Using MACE with MACE-MPA-0+D3(BJ), I obtained mean nearest-neighbour distance, lattice parameter c and Young's modulus for 6 crystals with the rutile structure. These are listed in the table.

| crystal | mean nearest-neighbour distance (Å) | c (Å) | Young's modulus (GPa) |
|---|---|---|---|
| SeI2 | 2.82 | 3.8214 | 12.4 |
| HfO2 | 2.09 | 3.2160 | 268.3 |
| SnO2 | 2.07 | 3.2181 | 222.1 |
| TiO2 | 1.95 | 2.9564 | 258.3 |
| GeO2 | 1.89 | 2.9003 | 333.3 |
| SiO2 | 1.77 | 2.6898 | 511.2 |

- In most cases a higher Young's modulus goes along with a smaller lattice parameter c.
- An exception is HfO2: its Young's modulus (268.3 GPa) is higher than that of TiO2 (258.3 GPa), yet its lattice parameter c (3.2160 Å) is larger than that of TiO2 (2.9564 Å).
- The largest lattice parameter c in the table belongs to SeI2 (3.8214 Å), the smallest to SiO2 (2.6898 Å).